**Results for crystals of space group R-3c: net spin moments per atom**

The net spin moments per atom reported here for 8 crystals of space group R-3c are calculated values. They were obtained with CP2K, using PBE. All calculations were performed on structures previously relaxed with PBEsol. Unlike the other columns, the mean atomic mass is not obtained from the calculations but from the formula of each crystal.

| crystal | mean atomic mass (u) | net moment per atom (μB) |
|---|---|---|
| Cr2O3 | 30.4 | 0.000 |
| MnCO3 | 23.0 | 0.000 |
| LaCrO3 | 47.8 | 0.000 |
| Sr3LiRuO6 | 42.4 | 0.002 |
| Sr3LiIrO6 | 50.7 | 0.181 |
| YTiO3 | 37.0 | 0.199 |
| CrBO3 | 22.2 | 0.600 |
| Fe3C | 44.9 | 1.409 |

The net spin moment per atom does not follow the mean atomic mass in any clear way for these crystals.